For each of 14 single layers, the mean nearest-neighbour distance and energy above the bulk were calculated with r2SCAN+D3(BJ)-ATM in the unnamed code and entered in the table below.

```
crystal       mean nearest-neighbour distance (Å)  energy above the bulk (J/m²)
MoPBr                                       2.509                          0.68
ZnIn2S4                                     2.409                          0.50
Ta5Te2                                      2.875                          0.46
WTeS                                        2.523                          0.40
NbMoSe4                                     2.549                          0.37
HfTaSe4                                     2.613                          0.32
TiPBr                                       2.495                          0.30
CuSnO2                                      1.996                          0.26
Bi2Sb2Te3Se3                                2.903                          0.25
Sn2SeS3                                     2.592                          0.23
GaInTe2                                     2.684                          0.20
NbBr2O                                      2.223                          0.20
Ti4BrN4Cl3                                  2.157                          0.19
LuYCl6                                      2.596                          0.13
```

As far as this table goes, the mean nearest-neighbour distance does not follow the energy above the bulk in any clear way. MoPBr shows the highest energy above the bulk in the table (0.68 J/m²), LuYCl6 the lowest (0.13 J/m²).